Here we look at 18 crystals that contain sulfur. The table shows their density and band gap. We calculated these values with AM05, using VASP.

| crystal | structure | density (g/cm³) | band gap (eV) |
|---|---|---|---|
| GeS | R3m | 4.5 | 0.300 |
| Sn3Te2S | I4/mmm | 6.2 | 0.000 |
| Cu3AsSe2S2 | Cmm2 | 5.2 | 0.000 |
| BaS3 | P-42_1m | 4.0 | 1.431 |
| LiMn2S4 | spinel | 3.5 | 0.000 |
| BeS | zinc blende | 2.4 | 2.996 |
| BaFe2S4 | I4/m | 4.6 | 0.000 |
| In2NiS4 | spinel | 4.9 | 0.000 |
| CdPbS2 | C2/m | 7.0 | 0.562 |
| TaNbS8 | P422 | 4.8 | 0.000 |
| Bi2SO2 | Pnnm | 9.2 | 0.804 |
| SeS3 | Im-3m | 4.1 | 0.000 |
| Se3S | Im-3m | 5.5 | 0.000 |
| BaHfSO2 | P4/mmm | 7.1 | 2.026 |
| CdHg5S6 | Pm | 7.1 | 0.000 |
| Sn2SeS | P4/mmm | 5.7 | 0.000 |
| GaInTeS | Pm | 4.8 | 1.097 |
| Zn3Te2S | C222 | 5.3 | 1.104 |

Does the band gap depend on the density here? The table gives no clear sign of it. Let us start with the density. Bi2SO2 has the highest density in the table, at 9.2 g/cm³. BeS has the lowest, at 2.4 g/cm³. Not every crystal here has been made. Some exist only on paper, and calculations of this kind cannot tell us which ones can be.